For this exercise we take 9 point defects in crystals that contain oxygen and tabulate their change in volume per atom, substitution energy and distance to the site's neighbours, values that were calculated with PBEsol using VASP 6.6.1.

| crystal | crystal structure | defect | change in volume (%) | substitution energy (eV) | mean distance to neighbours (Å) |
|---|---|---|---|---|---|
| Mg3Zn5O8 | Pm | Y-doped, cell of 32 atoms | 3.404 | −0.713 | 2.1333 |
| K2ZrO3 | Pnma | Ca-doped, cell of 24 atoms | 5.278 | −0.286 | 2.5391 |
| ZnSnO3 | R-3 | Ga-doped, cell of 40 atoms | 0.460 | −0.157 | 2.0595 |
| NiSb2O4 | P4_2/mbc | Ge-doped, cell of 28 atoms | −2.532 | 0.261 | 1.9224 |
| NaNO2 | Imm2 | W-doped, cell of 32 atoms | −7.000 | 2.793 | 2.0768 |
| ZrNbO4 | P-4m2 | Ta-doped, cell of 24 atoms | −0.438 | 3.061 | 1.9329 |
| SrTiO3 | P4/mbm | H-doped, cell of 30 atoms | 0.043 | 4.082 | 2.0117 |
| TiO2 | Pnma | N-doped, cell of 24 atoms | 1.507 | 5.277 | 1.8800 |
| KAlSiO4 | P31c | Ga-doped, cell of 42 atoms | 2.256 | 6.016 | 1.8221 |

The substitution energy ranges from −0.713 eV for Y-doped Mg3Zn5O8 up to 6.016 eV for Ga-doped KAlSiO4. Broadly speaking, the crystals with a higher substitution energy are those with a smaller distance to the site's neighbours, though the link is a tendency rather than a rule. H-doped SrTiO3 and Ge-doped NiSb2O4 go against this tendency. H-doped SrTiO3 has the higher substitution energy (4.082 eV against 0.261 eV), yet its distance to the site's neighbours is larger: 2.0117 Å against 1.9224 Å.

Each defect is neutral, and its energy is calculated for atoms exchanged with the pure elements.